Mean nearest-neighbour distance and density for a set of crystals of space group I4/mmm that contain chlorine

The table lists the mean nearest-neighbour distance and density of 7 crystals of space group I4/mmm that contain chlorine, calculated with SevenNet-0+D3(BJ) in SevenNet.

\begin{tabular}{lrr}
\hline
crystal & mean nearest-neighbour distance (Å) & density (g/cm³) \\
\hline
Cs2AlInBr4Cl2 & 2.790 & 3.9 \\
Cs2AlInBr2Cl4 & 2.739 & 3.6 \\
Ag3Cl2F & 2.492 & 6.0 \\
Na3Cl2F & 2.489 & 2.3 \\
HgCl & 2.458 & 7.0 \\
Ca3Ga2Cl2O5 & 2.217 & 4.1 \\
Li3Cl2F & 2.132 & 2.2 \\
\hline
\end{tabular}

The density does not follow the mean nearest-neighbour distance in any clear way here.